Below are the band gap, formation energy and volume per atom of 9 crystals that contain gallium. The values are results of r2SCAN calculations carried out with VASP 6.6.1. Unlike the other columns, the mean atomic mass is not calculated but taken from the formula.

| crystal | structure | band gap (eV) | formation energy (eV/atom) | mean atomic mass (u) | volume per atom (Å³) |
|---|---|---|---|---|---|
| Mg2Al3GaO8 | R-3m | 5.3 | -3.0862 | 23.4 | 9.7 |
| ScAl4GaIn2O12 | P1 | 3.0 | -2.7255 | 32.2 | 11.0 |
| Sc3GaN4 | R-3m | 0.9 | -1.6923 | 32.6 | 10.9 |
| Sc3GaIn2As2N8 | Pm | 0.5 | -0.5491 | 43.5 | 14.5 |
| AlGa6P4N3 | R3m | 0.0 | -0.3808 | 43.7 | 16.3 |
| Y3GaC | Pm-3m | 0.0 | -0.6569 | 69.7 | 22.9 |
| AlGa4Sb2As3 | R3m | 0.0 | -0.3365 | 77.4 | 25.3 |
| GaInSbAs | Ima2 | 0.0 | -0.2788 | 95.3 | 28.7 |
| Ga3In4BSb8 | P3m1 | 0.0 | -0.0604 | 103.3 | 30.5 |

The mean atomic mass and the volume per atom tend to increase together: crystals with a higher mean atomic mass mostly have a larger volume per atom. The trend is broken by Sc3GaN4 and ScAl4GaIn2O12. With 32.6 u, Sc3GaN4 has a higher mean atomic mass than ScAl4GaIn2O12 with 32.2 u, but the volume per atom of Sc3GaN4 (10.9 Å³) is smaller than that of ScAl4GaIn2O12 (11.0 Å³).

The 3 crystals that contain antimony have a mean volume per atom of 28.2 Å³. For the others, the mean is 14.2 Å³. With 30.5 Å³, Ga3In4BSb8 has the largest volume per atom in the table, while Mg2Al3GaO8 has the smallest, 9.7 Å³.